## Overview of minimum direct gaps for crystals of four elements

I've put the minimum direct gaps of 15 crystals of four elements into the table below. The figures come from PBEsol calculations run in Quantum ESPRESSO. I worked out the mean atomic mass from each formula, so it isn't a product of the calculations.

<table>
<tr><th>crystal</th><th>mean atomic mass (u)</th><th>minimum direct gap (eV)</th></tr>
<tr><td>HfSiN2O (Cc)</td><td>50.12</td><td>3.751</td></tr>
<tr><td>Mg4ZrSnO8 (P2/m)</td><td>31.08</td><td>3.518</td></tr>
<tr><td>NaScZr2O6 (I-42m)</td><td>34.64</td><td>3.267</td></tr>
<tr><td>Sc2Ga2SiO8 (C2/m)</td><td>29.65</td><td>3.203</td></tr>
<tr><td>MgCdW2O8 (P2)</td><td>52.70</td><td>3.153</td></tr>
<tr><td>Ba2TaBiO6 (R-3)</td><td>76.06</td><td>2.541</td></tr>
<tr><td>LaIn2AsO6 (P-3m1)</td><td>53.95</td><td>2.271</td></tr>
<tr><td>YAl4BN6 (P3m1)</td><td>24.31</td><td>2.052</td></tr>
<tr><td>Ba6SiSnO10 (I-42m)</td><td>62.82</td><td>1.861</td></tr>
<tr><td>HfTiGe2O6 (P4/mmm)</td><td>46.76</td><td>1.640</td></tr>
<tr><td>AuCSN (P6_3mc)</td><td>63.76</td><td>0.986</td></tr>
<tr><td>Ti4PdPt3Sn4 (P-43m)</td><td>113.16</td><td>0.758</td></tr>
<tr><td>Mg2Be4P3N (Cm)</td><td>19.16</td><td>0.565</td></tr>
<tr><td>MgFePbH6 (F-43m)</td><td>32.60</td><td>0.543</td></tr>
<tr><td>Al4Ga2Sb3As3 (Cm)</td><td>69.79</td><td>0.354</td></tr>
</table>

The mean atomic mass does not follow the minimum direct gap in any clear way in this set. HfSiN2O has the largest minimum direct gap in the table, at 3.751 eV, and Al4Ga2Sb3As3 the smallest, at 0.354 eV. If you take the 9 crystals that contain oxygen, their mean minimum direct gap comes to 2.801 eV, against 0.876 eV for the remainder.